The table lists the formation energy and volume per atom of 20 crystals of two elements. All values were calculated with MACE-MPA-0 in MACE 0.3.16.

| crystal | structure | formation energy (eV/atom) | volume per atom (Å³) |
|---|---|---|---|
| CdSi2 | R-3m | 0.2804 | 20.6 |
| Nb3Cd | Pm-3n | 0.1728 | 18.5 |
| Co3Cu | P4/mmm | 0.0856 | 11.2 |
| AlGa | CsCl type | 0.0674 | 17.7 |
| Mn2Fe3 | C2/m | 0.0600 | 11.0 |
| SiGe | zinc blende | 0.0272 | 21.7 |
| InPb2 | I4/mmm | 0.0231 | 30.3 |
| FeGe2 | P4/mmm | -0.0389 | 14.5 |
| NbMo | Cmmm | -0.0780 | 16.8 |
| Zn3As2 | Ia-3 | -0.1260 | 21.4 |
| Mo2C | Pbcn | -0.1649 | 12.4 |
| AgO | P4_2/mmc | -0.2309 | 14.9 |
| Al3Co | Imm2 | -0.2368 | 13.8 |
| NaBi | P4/mmm | -0.3244 | 29.4 |
| NiP2 | C2/c | -0.3738 | 14.7 |
| CaSi2 | R-3m | -0.4055 | 22.0 |
| ZrIr | CsCl type | -0.7639 | 18.3 |
| Ta2N3 | Pnma | -1.1101 | 10.0 |
| BaS | NiAs type | -1.9871 | 34.2 |
| SmS | rock salt | -2.0355 | 22.8 |

The highest formation energy in the table belongs to CdSi2, at 0.2804 eV/atom. The lowest belongs to SmS, at -2.0355 eV/atom. In this table the formation energy and the volume per atom show no clear relation.